# Calculated maximum gap near the Fermi level and defect formation energy for point defects in crystals that contain indium

Below you'll find maximum gap near the Fermi level and defect formation energy of 8 point defects in crystals that contain indium, as calculated with r2SCAN in VASP.

| crystal | crystal structure | defect | max. gap near the Fermi level (eV) | defect formation energy (eV) |
|---|---|---|---|---|
| Al3In2P5 | R3m | Al vacancy (site 1 of 3), cell of 29 atoms | 0.55 | 4.408 |
| Zn2InCuSe4 | I-42m | Cu-on-Se antisite, cell of 32 atoms | 0.59 | 3.888 |
| In2CdSiAs4 | I-42m | Cd-on-In antisite, cell of 32 atoms | 0.62 | 1.022 |
| AlIn3N4 | Pm | Ar interstitial, cell of 33 atoms | 0.63 | 6.051 |
| Sc8Al2GaInN12 | P-1 | N vacancy (site 1 of 6), cell of 23 atoms | 0.65 | 3.057 |
| AlInAs2 | Cm | In vacancy (site 2 of 3), cell of 23 atoms | 1.01 | 3.802 |
| GaIn2P3 | P3m1 | Ga-on-In antisite (site 1 of 4), cell of 36 atoms | 1.03 | −0.296 |
| AlIn3P4 | P-43m | In-on-Al antisite, cell of 32 atoms | 1.60 | 0.709 |

Crystals with a higher defect formation energy mostly have a smaller maximum gap near the Fermi level, though not in every case. Compare the Ar interstitial in AlIn3N4 with the Cu-on-Se antisite in Zn2InCuSe4: the Ar interstitial in AlIn3N4 has the higher defect formation energy, 6.051 eV against 3.888 eV, while its maximum gap near the Fermi level of 0.63 eV is larger than the 0.59 eV of the Cu-on-Se antisite in Zn2InCuSe4. The largest maximum gap near the Fermi level in the table belongs to the In-on-Al antisite in AlIn3P4 at 1.60 eV, and the smallest to the Al vacancy in Al3In2P5 at 0.55 eV. Mean maximum gap near the Fermi level: 1.06 eV for the 3 crystals that contain phosphorus, 0.70 eV for all the others. For these defects, the charge is neutral and the reference for exchanged atoms is the pure elements.